## Results for crystals of space group P-3m1: mean nearest-neighbour distance and maximum zone-centre phonon frequency without LO shift

The table lists the calculated mean nearest-neighbour distance and maximum zone-centre phonon frequency without LO shift of 11 crystals of space group P-3m1. All values were obtained with r2SCAN+rVV10 in VASP 6.6.1.

| crystal | mean nearest-neighbour distance (Å) | max. phonon at Γ, no LO shift (cm⁻¹) |
|---|---|---|
| Pb2Bi2Se5 | 2.963 | 174 |
| Ge2As2Te5 | 2.888 | 196 |
| GaInTe2 | 2.685 | 247 |
| Ga2TeSe | 2.497 | 297 |
| HfSeS | 2.602 | 322 |
| SnSeS | 2.627 | 333 |
| HfSnS4 | 2.554 | 361 |
| HfTiS4 | 2.482 | 366 |
| TiSnS4 | 2.498 | 380 |
| FeH2O2 | 1.200 | 3747 |
| NiH2O2 | 1.187 | 3752 |

With 2.963 Å, Pb2Bi2Se5 has the largest mean nearest-neighbour distance of all crystals in the table, whereas the mean nearest-neighbour distance of NiH2O2 is smallest, at 1.187 Å. Where the maximum zone-centre phonon frequency without LO shift is higher, the mean nearest-neighbour distance is mostly smaller. This trend is not followed by SnSeS and Ga2TeSe. For SnSeS, the maximum zone-centre phonon frequency without LO shift is 333 cm⁻¹ and the mean nearest-neighbour distance is 2.627 Å, while for Ga2TeSe they are 297 cm⁻¹ and 2.497 Å. Thus the maximum zone-centre phonon frequency without LO shift of SnSeS is higher, but its mean nearest-neighbour distance is larger.